# Computed band gaps for crystals that contain oxygen

This table brings together 8 crystals that contain oxygen and their band gaps. The numbers come from vdW-DF2 calculations run in SIESTA. The crystal structures had been relaxed beforehand with PBE. The mean atomic mass is fixed by the formula, so it is not a calculated result like the rest.

| crystal | structure | band gap (eV) | mean atomic mass (u) |
|---|---|---|---|
| La2CoO4 | I4/mmm | 0.00 | 57.2 |
| RbTiSeO | Pmm2 | 0.00 | 57.1 |
| BaSrCuO3 | Pmmn | 0.00 | 56.1 |
| LaAl2BiO6 | P-3m1 | 2.34 | 49.8 |
| La2MgTiO6 | P2_1/c | 3.20 | 44.6 |
| LiNbO3 | R-3 | 3.86 | 29.6 |
| TiVO4 | Cmmm | 0.00 | 27.1 |
| Al2SiO5 | Pnnm | 4.97 | 20.3 |

The band gap and the mean atomic mass mostly pull in opposite directions here: a larger band gap usually comes with a lower mean atomic mass. Not all crystals follow this pattern. The band gap is larger for LaAl2BiO6 (2.34 eV) than for TiVO4 (0.00 eV), whereas the mean atomic mass of LaAl2BiO6 (49.8 u) is higher than that of TiVO4 (27.1 u).